### Calculated band gap and volume per atom for crystals with the rock-salt structure

Below are band gap and volume per atom of 10 crystals with the rock-salt structure. All values come from PBEsol calculations run in VASP.

```
crystal  band gap (eV)  volume per atom (Å³)
ThSi               0.0                  26.6
HfC                0.0                  12.2
NiSi               0.0                  12.8
VH                 0.0                   7.4
MoS                0.0                  14.7
MgTe               0.4                  25.8
MgSe               1.8                  20.2
RaSe               2.1                  38.4
MgS                2.7                  17.4
FrBr               3.8                  49.3
```

Replacing one element by the next one down its group lowers the band gap at every step: MgS 2.7 eV, MgSe 1.8 eV, MgTe 0.4 eV. As a rule, though not without exceptions, a crystal with a larger volume per atom also has a larger band gap. The comparison between ThSi and MgS breaks the pattern. The volume per atom is 26.6 Å³ for ThSi and 17.4 Å³ for MgS, but the band gap of ThSi, 0.0 eV, is smaller than the 2.7 eV found for MgS.